The table lists the maximum shift of a host atom and density of states near the Fermi level of 6 point defects in crystals that contain phosphorus, calculated with PBE in CP2K 2026.2.

\begin{tabular}{lrrrr}
\hline
crystal & crystal structure & defect & max. shift of a host atom (Å) & DOS within 0.4 eV of the Fermi level (states/eV per atom) \\
\hline
YPbPSe & P4/mmm & P-on-Se antisite, cell of 32 atoms & 0.11 & 0.15 \\
RbTiPBr2 & P-6m2 & Cu interstitial, cell of 36 atoms & 0.25 & 0.32 \\
Cr2WP3 & P-6m2 & P vacancy (next to 6 Cr), cell of 23 atoms & 0.12 & 0.76 \\
Rh2P & antifluorite & Rh vacancy, cell of 23 atoms & 0.09 & 0.38 \\
Al6PN5 & P3m1 & Li interstitial, cell of 37 atoms & 0.11 & 0.13 \\
Sn4As3P & Pm-3m & As-on-Sn antisite (next to 6 As), cell of 32 atoms & 0.17 & 0.37 \\
\hline
\end{tabular}

No tendency connects the maximum shift of a host atom with the density of states near the Fermi level among these crystals. No crystal here exceeds the P vacancy in Cr2WP3 in density of states near the Fermi level, and none falls below the Li interstitial in Al6PN5.